**Calculated band gaps of crystals of space group P1**

Calculations with PBE+D4 in CP2K 2026.2 gave band gaps for 7 crystals of space group P1. The results are listed below. These calculations start from structures relaxed with another method, PBE. Unlike the other values, the mean atomic mass is fixed by the formula. Some of these crystals exist only on paper. Calculations of this kind cannot tell which ones can be made.

```
crystal	mean atomic mass (u)	band gap (eV)
AlGa4In7As12	83.69	0.00
Al5Ga4In3As12	69.06	0.54
Ga2Se2S	65.89	1.02
Al3Ga2InAs6	65.40	0.71
Ga4Se3S3	61.20	1.07
Ga4SeS5	51.82	1.32
Mg2Zn2Si4P3N5	28.42	1.80
```

Mg2Zn2Si4P3N5 has the largest band gap in the table, 1.80 eV. The smallest band gap belongs to AlGa4In7As12, with 0.00 eV. Crystals with a higher mean atomic mass mostly have a smaller band gap. Ga2Se2S does not follow this. Its mean atomic mass is higher than that of Al3Ga2InAs6, 65.89 u against 65.40 u. Yet its band gap is larger: 1.02 eV against 0.71 eV.